The following table gives volume per atom and density for 11 elemental crystals. The values were obtained from r2SCAN+SOC calculations performed with the unnamed code.

```
crystal       volume per atom (Å³)  density (g/cm³)
Mo (bcc)                    15.684            10.16
Ta (bcc)                    18.043            16.65
Pd (fcc)                    14.945            11.82
Nb (Fddd)                   18.360             8.40
Bi (bcc)                    32.011            10.84
Ge (diamond)                22.823             5.28
Si (diamond)                20.171             2.31
Zn (hcp)                    14.353             7.56
In (I4/mmm)                 26.337             7.24
C (diamond)                  5.641             3.54
La (hcp)                    37.971             6.07
```

Among the crystals listed, La has the largest volume per atom (37.971 Å³) and C the smallest (5.641 Å³). The density and the volume per atom of these crystals do not appear to be related in any systematic way. The density of a crystal is obtained by dividing its mean atomic mass by its volume per atom. If mass is given in u and volume in Å³, multiplication by 1.6605 converts the result to g/cm³.